**Reading a table of crystals that contain gold: density, mean nearest-neighbour distance and minimum direct gap**

Consider the following 17 crystals that contain gold. Their density, mean nearest-neighbour distance and minimum direct gap were calculated using GPAW 26.7.0 at the LDA level, and the results are given in the table.

| crystal | density (g/cm³) | mean nearest-neighbour distance (Å) | minimum direct gap (eV) |
|---|---|---|---|
| AgAuHgSiS4 (I-4) | 6.530 | 2.271 | 0.2 |
| ZrAlAu (half-Heusler) | 8.760 | 2.687 | 0.5 |
| HfAlAu (half-Heusler) | 11.361 | 2.673 | 0.7 |
| TiAlAu (half-Heusler) | 8.391 | 2.595 | 0.8 |
| Au3N (ReO3 type) | 13.248 | 2.116 | 0.9 |
| AuCSN (P6_3mc) | 5.292 | 1.510 | 0.9 |
| TaAu3S4 (P-43m) | 7.582 | 2.391 | 1.0 |
| InAuS2 (R-3m) | 6.859 | 2.345 | 1.0 |
| Au4BrN (P-43m) | 11.154 | 2.056 | 1.0 |
| ScAuGe (half-Heusler) | 9.022 | 2.659 | 1.1 |
| KAuCl4 (I4/mcm) | 4.052 | 2.417 | 1.4 |
| ScAuSn (half-Heusler) | 9.325 | 2.753 | 1.4 |
| Mg2GaAuS4 (I-42m) | 4.363 | 2.338 | 1.5 |
| ScAuSi (half-Heusler) | 8.011 | 2.629 | 1.7 |
| AlAuO2 (R-3m) | 9.741 | 1.957 | 1.8 |
| ScAuO2 (P6_3/mmc) | 8.628 | 2.047 | 1.8 |
| AlAuS2 (R-3m) | 6.419 | 2.306 | 1.9 |

In this table there is no clear relation between the minimum direct gap and the mean nearest-neighbour distance. Looking down the minimum direct gap column, the values run from 0.2 eV for AgAuHgSiS4 up to 1.9 eV for AlAuS2. Of the crystals listed, 4 contain scandium. Their mean minimum direct gap is 1.5 eV, against 1.0 eV for the others. The series TiAlAu 0.8 eV, ZrAlAu 0.5 eV, HfAlAu 0.7 eV shows no steady trend in the minimum direct gap as one element is replaced by the next one down its group.